# Densities of states near the Fermi level in a set of crystals of space group Pmmm

For 15 crystals of space group Pmmm, the table gives the densities of states near the Fermi level. These values come from calculations with PBE, carried out in CP2K. The geometry of each crystal comes from an earlier relaxation with PBEsol. The column for mean atomic mass is determined by the formula alone, not by the calculations.

```
crystal,mean atomic mass (u),DOS within 0.2 eV of the Fermi level (states/eV per atom)
Hf3TiC4,78.9,0.14
BaZrNbPbO6,62.5,0.30
Cr2NClF2,31.9,0.33
TiTa2VC4,63.6,0.38
VMoB4,31.7,0.43
Hf3Al5,83.8,0.46
Cr3AlB4,28.3,0.47
Al4CoNi2Cu,43.5,0.47
ZrTiV2Si4,44.2,0.56
ZrNbSi2,60.1,0.56
ZrNbMo2Si4,61.0,0.56
Cr3GaB4,33.6,0.57
Ti3NbGe4,65.9,0.57
Ti3NbSi4,43.6,0.58
Re7W,185.9,0.80
```

Knowing the density of states near the Fermi level of a crystal in this table tells us little about its mean atomic mass. The highest density of states near the Fermi level in the table belongs to Re7W, at 0.80 states/eV per atom, and the lowest to Hf3TiC4, at 0.14 states/eV per atom.